## Calculated change in volume per atom, distance to the site's neighbours and substitution energy of lead-doped crystals that contain selenium

For 6 lead-doped crystals that contain selenium, the change in volume per atom, distance to the site's neighbours and substitution energy given below were obtained from rev-vdW-DF2 calculations carried out in VASP.

```
crystal   crystal structure                      defect  change in volume (%)  mean distance to neighbours (Å)  substitution energy (eV)
BiSe                  P-3m1  Pb-doped, cell of 36 atoms                  -0.1                             3.13                      0.41
GeBi4Se7              P-3m1  Pb-doped, cell of 36 atoms                  -0.7                             3.04                      0.30
In2TeSe              P6_3mc  Pb-doped, cell of 32 atoms                   0.5                             2.99                      0.86
GaIn3Se4               P3m1  Pb-doped, cell of 32 atoms                   2.3                             2.88                      1.06
ScAlSe3                P3m1  Pb-doped, cell of 35 atoms                   3.6                             2.87                      2.05
GaSe                  P-6m2  Pb-doped, cell of 32 atoms                   2.3                             2.78                      1.68
```

Pb-doped ScAlSe3 and Pb-doped GeBi4Se7 mark the two ends of the change in volume per atom range, at 3.6 % and -0.7 % respectively. A higher substitution energy is, for most entries, accompanied by a larger change in volume per atom.